The defect formation energy and density of states near the Fermi level reported here for 16 silicon vacancies are calculated values. They were obtained with GPAW 26.7.0, using PBE.

```
crystal     crystal structure                                                           defect  defect formation energy (eV)  DOS within 0.4 eV of the Fermi level (states/eV per atom)
Ti8Si7Ge                 P2/m                       Si vacancy (site 3 of 5), cell of 31 atoms                          1.92                                                       0.69
TiNiSi2                P4/mmm                                     Si vacancy, cell of 31 atoms                          0.64                                                       0.53
CoSi2                fluorite                                     Si vacancy, cell of 23 atoms                          2.41                                                       0.46
ZrTiSi4                  F222       Si vacancy (next to 9 Si, 2 Ti and 3 Zr), cell of 35 atoms                          2.32                                                       0.44
MoSiGe                   I4mm                                     Si vacancy, cell of 26 atoms                          2.23                                                       0.41
Ta2W2Si7Ge               Imm2                       Si vacancy (site 2 of 7), cell of 23 atoms                          2.89                                                       0.38
SiGe4SnPb2               Amm2                                     Si vacancy, cell of 31 atoms                          1.38                                                       0.38
W2MoSi4Ge2               Imm2  Si vacancy (next to 4 Ge, 1 Mo, 1 Si and 4 W), cell of 26 atoms                          2.06                                                       0.37
Pd6Si2Ge                  P-6                       Si vacancy (site 2 of 2), cell of 26 atoms                          2.50                                                       0.36
W3Si4Ge2                 Fmm2        Si vacancy (next to 2 Ge, 3 Si and 5 W), cell of 26 atoms                          2.13                                                       0.35
TiTaSi4                P2_1/m                       Si vacancy (site 4 of 4), cell of 23 atoms                          0.38                                                       0.33
W2Si3Ge                  Amm2        Si vacancy (next to 3 Ge, 2 Si and 5 W), cell of 35 atoms                          1.86                                                       0.30
TaSi3C4                  P3m1                       Si vacancy (site 2 of 3), cell of 31 atoms                          5.50                                                       0.28
Si5Ge2C                    Pm                       Si vacancy (site 3 of 5), cell of 31 atoms                          1.57                                                       0.24
Si5GeC2                  Pmm2                       Si vacancy (site 5 of 5), cell of 31 atoms                          2.77                                                       0.18
Si5Sn3                    R3m                       Si vacancy (site 5 of 5), cell of 31 atoms                          1.34                                                       0.17
```

With 0.69 states/eV per atom, the Si vacancy in Ti8Si7Ge has the highest density of states near the Fermi level of all crystals in the table, whereas the density of states near the Fermi level of the Si vacancy in Si5Sn3 is lowest, at 0.17 states/eV per atom. Within this set, the densities of states near the Fermi level and defect formation energies show no evident correlation. The mean density of states near the Fermi level amounts to 0.50 states/eV per atom for the 4 crystals that contain titanium and to 0.32 states/eV per atom for all other crystals in the table. Neutral defects were assumed throughout. The energies correspond to atoms being exchanged with the pure elements.